**Lattice parameter a and formation energy of crystals with the Heusler structure**

The numbers below are calculated, not measured. They give lattice parameter a and formation energy for 11 crystals with the Heusler structure, from WC runs in Quantum ESPRESSO 7.5. The mean atomic mass only depends on the formula. It isn't one of the calculated values.

```json
[
  {"crystal": "ZrRh2Sn", "a (Å)": 6.46, "formation energy (eV/atom)": -0.7734, "mean atomic mass (u)": 103.94},
  {"crystal": "Al2CuRh", "a (Å)": 5.94, "formation energy (eV/atom)": -0.6266, "mean atomic mass (u)": 55.10},
  {"crystal": "VAlFe2", "a (Å)": 5.64, "formation energy (eV/atom)": -0.4563, "mean atomic mass (u)": 47.40},
  {"crystal": "CsK2Sb", "a (Å)": 8.56, "formation energy (eV/atom)": -0.4262, "mean atomic mass (u)": 83.22},
  {"crystal": "CsK2Bi", "a (Å)": 8.71, "formation energy (eV/atom)": -0.4030, "mean atomic mass (u)": 105.02},
  {"crystal": "ZrCo2Sn", "a (Å)": 6.21, "formation energy (eV/atom)": -0.3949, "mean atomic mass (u)": 81.95},
  {"crystal": "ScAlAg2", "a (Å)": 6.52, "formation energy (eV/atom)": -0.3859, "mean atomic mass (u)": 71.92},
  {"crystal": "ScInAg2", "a (Å)": 6.69, "formation energy (eV/atom)": -0.3663, "mean atomic mass (u)": 93.88},
  {"crystal": "MgScAg2", "a (Å)": 6.66, "formation energy (eV/atom)": -0.3199, "mean atomic mass (u)": 71.25},
  {"crystal": "ZrFe2Sn", "a (Å)": 6.17, "formation energy (eV/atom)": -0.2746, "mean atomic mass (u)": 80.41},
  {"crystal": "Al2CuAg", "a (Å)": 6.16, "formation energy (eV/atom)": -0.0310, "mean atomic mass (u)": 56.34}
]
```

There is a rough trend. A higher mean atomic mass mostly comes with a larger lattice parameter a. It doesn't hold for every pair. ZrCo2Sn has a mean atomic mass of 81.95 u and MgScAg2 one of 71.25 u. Still, the lattice parameter a of ZrCo2Sn (6.21 Å) is smaller than that of MgScAg2 (6.66 Å). CsK2Bi has the largest lattice parameter a, at 8.71 Å. VAlFe2 has the smallest, at 5.64 Å. The 4 crystals that contain aluminium have a mean lattice parameter a of 6.06 Å. The others average 7.07 Å. The mean atomic mass is almost equal for CsK2Sb (83.22 u) and ZrCo2Sn (81.95 u). The lattice parameter a is not. It is 8.56 Å for CsK2Sb and 6.21 Å for ZrCo2Sn.